This table collects our LDA results for the density of states near the Fermi level and work function of 9 films with (10-10) faces. We run all calculations in VASP.

```
crystal,crystal structure,film,DOS within 0.2 eV of the Fermi level (states/eV per atom),work function (eV)
Ti(10-10),P6/mmm,9.0 Å,1.41,3.83
Hf2CN(10-10),R-3m,3.7 Å,0.65,3.89
TiO(10-10),P-62m,15.6 Å,0.43,3.91
NbN(10-10),NiAs type,10.2 Å,0.51,3.99
TiS(10-10),NiAs type,8.3 Å,1.11,4.21
TiMoN2(10-10),P-3m1,9.7 Å,0.44,4.50
CuPtSn2(10-10),–,"11 Å, Sn at the surface",0.47,4.62
WMoGe2(10-10),–,"8 Å, Ge at the surface",0.72,4.68
NiCu(10-10),R-3m,4.9 Å,1.29,5.13
```

In this table, density of states near the Fermi level and work function show no clear relation. Of all entries, Ti(10-10) shows the highest density of states near the Fermi level (1.41 states/eV per atom) and TiO(10-10) the lowest density of states near the Fermi level (0.43 states/eV per atom). Among the crystals that contain nitrogen, 3 in all, the mean density of states near the Fermi level is 0.53 states/eV per atom. For the rest it is 0.91 states/eV per atom.